Comparison of mean nearest-neighbour distance, Fermi velocity, formation energy and band gap across crystals that contain tin

For 6 crystals that contain tin, the mean nearest-neighbour distance, Fermi velocity, formation energy and band gap were calculated with r2SCAN+rVV10 in the unnamed code. The results follow.

```
crystal	mean nearest-neighbour distance (Å)	mean Fermi velocity (×10⁵ m/s)	formation energy (eV/atom)	band gap (eV)
SnSbBr (P3m1)	2.94	2.98	-0.22	0.0
HfSiSnC (R3m)	2.21	3.65	0.22	0.0
SnGeSiC (R3m)	2.13	8.90	0.25	0.0
CuAgPdSn (Pmmm)	2.76	9.53	-0.14	0.0
AuPd2Sn (Heusler)	2.78	10.20	-0.39	0.0
AuSn2 (R-3m)	2.77	10.55	-0.06	0.0
```

A higher formation energy generally goes with a smaller mean nearest-neighbour distance. SnSbBr and AuPd2Sn depart from this. SnSbBr has the higher formation energy (-0.22 eV/atom against -0.39 eV/atom), yet its mean nearest-neighbour distance is larger (2.94 Å against 2.78 Å). At the two ends of the range in formation energy stand SnGeSiC, with 0.25 eV/atom, and AuPd2Sn, with -0.39 eV/atom.